# Computed work function and density of states near the Fermi level for films with (100) faces

With rVV10 in VASP 6.6.1, the work function and density of states near the Fermi level were calculated for 11 films with (100) faces, and the table collects the results. All structures used here had previously been relaxed with PBEsol.

```
crystal        crystal structure                     film  work function (eV)  DOS within 0.2 eV of the Fermi level (states/eV per atom)
Cu3Se2(100)              P-42_1m                   12.5 Å                 5.6                                                      0.679
Hf3Ge2(100)               P4/mbm                   10.6 Å                 4.1                                                      0.887
Ir2RuSi6(100)             I4/mmm                    7.9 Å                 5.0                                                      0.433
RuB2(100)                      –  10 Å, Ru at the surface                 5.2                                                      0.284
ThCo2Si2(100)             I4/mmm                    6.0 Å                 4.3                                                      0.861
Sc3Pb(100)                I4/mmm                    6.5 Å                 3.6                                                      1.794
Ti2SeS(100)                 Imm2                    4.9 Å                 4.1                                                      0.890
CoB(100)                    Pnma                    7.6 Å                 4.7                                                      0.711
CoSbS(100)                Pmn2_1                    7.2 Å                 5.0                                                      0.732
MnAlGe(100)               P4/nmm                    3.8 Å                 4.6                                                      0.852
TaSiAs(100)               P4/nmm                    5.2 Å                 4.8                                                      0.809
```

A higher density of states near the Fermi level mostly goes with a smaller work function. The tendency does not hold for Cu3Se2(100) and Ir2RuSi6(100): the density of states near the Fermi level of Cu3Se2(100) is higher (0.679 states/eV per atom against 0.433 states/eV per atom), but its work function, 5.6 eV, is larger than that of Ir2RuSi6(100), 5.0 eV. Of the crystals listed, Sc3Pb(100) has the highest density of states near the Fermi level, at 1.794 states/eV per atom, and RuB2(100) the lowest density of states near the Fermi level, at 0.284 states/eV per atom.